## Calculated degree of spin polarisation near the Fermi level, Fermi velocity and density of states near the Fermi level for crystals of space group R-3m

For 12 crystals of space group R-3m, the table gives the degree of spin polarisation near the Fermi level, Fermi velocity and density of states near the Fermi level as calculated with PBE in VASP. The crystal structures were relaxed beforehand with PBEsol, a different method from the one used for these values. Mean atomic masses come straight from the formula, not from the calculations.

| crystal | degree of spin polarisation (%) | mean atomic mass (u) | mean Fermi velocity (×10⁵ m/s) | DOS within 0.2 eV of the Fermi level (states/eV per atom) |
|---|---|---|---|---|
| CoPd | 75.62 | 83 | 3.5 | 1.1 |
| FePt | 50.16 | 125 | 4.5 | 0.7 |
| CoRu | 12.67 | 80 | 4.1 | 1.4 |
| NiPt | 63.26 | 127 | 3.4 | 1.4 |
| CoRh | 23.72 | 81 | 3.6 | 1.5 |
| LiFeO2 | 100.00 | 24 | 0.5 | 0.7 |
| Mn2SeO | 6.04 | 51 | 3.7 | 0.5 |
| Co2RhIr | 13.55 | 103 | 3.5 | 1.4 |
| FePd | 67.70 | 81 | 4.0 | 0.8 |
| CoW | 12.40 | 121 | 4.3 | 1.1 |
| NiPd | 76.29 | 83 | 2.9 | 1.5 |
| LiNiO2 | 99.99 | 24 | 1.6 | 0.6 |

On the whole, the degree of spin polarisation near the Fermi level is lower where the Fermi velocity is higher. The tendency does not hold for FePt and Mn2SeO: FePt has the higher Fermi velocity, 4.5 ×10⁵ m/s against 3.7 ×10⁵ m/s, but a higher degree of spin polarisation near the Fermi level, 50.16 % against 6.04 %. Averaged over the 3 crystals that contain nickel, the degree of spin polarisation near the Fermi level is 79.85 %, compared with 40.21 % for the rest.